### Crystals that contain silicon, calculated bulk modulus and Young's modulus

For 11 crystals that contain silicon, the bulk modulus and Young's modulus were calculated with non-SCC DFTB, using DFTB+ 25.1. The values are given in the table below.

```
crystal            bulk modulus (GPa)  Young's modulus (GPa)
SiO2 (rutile)                     485                    674
SiO2 (I4_1/amd)                   421                    525
Si3N4 (I-43d)                     346                    389
Si3N4 (P6_3/m)                    315                    287
SiC (zinc blende)                 199                    426
SiC (P6_3mc)                      197                    425
SiC (P3m1)                        197                    425
SiC (R3m)                         197                    425
SiC (wurtzite)                    195                    425
SiO2 (P3_121)                      25                     72
SiO2 (P3_221)                      24                     71
```

For most entries, a higher bulk modulus is accompanied by a higher Young's modulus. This does not hold for Si3N4 (P6_3/m) and SiC (wurtzite). The bulk modulus of Si3N4 (P6_3/m) is higher (315 GPa against 195 GPa), but its Young's modulus is lower (287 GPa against 425 GPa). Similarly, the tendency is not reproduced in the comparison of Si3N4 (I-43d) with SiC (P6_3mc). Of the two, Si3N4 (I-43d) has the higher bulk modulus (346 GPa, compared with 197 GPa for SiC (P6_3mc)), while its Young's modulus (389 GPa) is lower than that of SiC (P6_3mc) (425 GPa).